### Electron affinity and in-plane Young's modulus for sheets that contain indium

We calculated the electron affinity and in-plane Young's modulus of 7 sheets that contain indium. The method was r2SCAN, and the program was the unnamed code. The results are in the table.

| crystal | electron affinity (eV) | in-plane Young's modulus (N/m) |
|---|---|---|
| InTe | 3.76 | 45.1 |
| GaInTe2 | 3.83 | 52.5 |
| Ga3InTe4 | 3.85 | 56.9 |
| GaInS2 | 4.19 | 70.6 |
| InSe | 4.26 | 53.0 |
| GaInSe3 | 5.85 | 78.5 |
| InBiSe3 | 5.85 | 71.3 |

The in-plane Young's modulus was highest for GaInSe3 (78.5 N/m) and lowest for InTe (45.1 N/m). We saw a tendency in the table. Where the electron affinity was larger, the in-plane Young's modulus was mostly higher too. InSe went against this. Its electron affinity was larger than that of Ga3InTe4 (4.26 eV against 3.85 eV). Yet its in-plane Young's modulus was lower: 53.0 N/m against 56.9 N/m.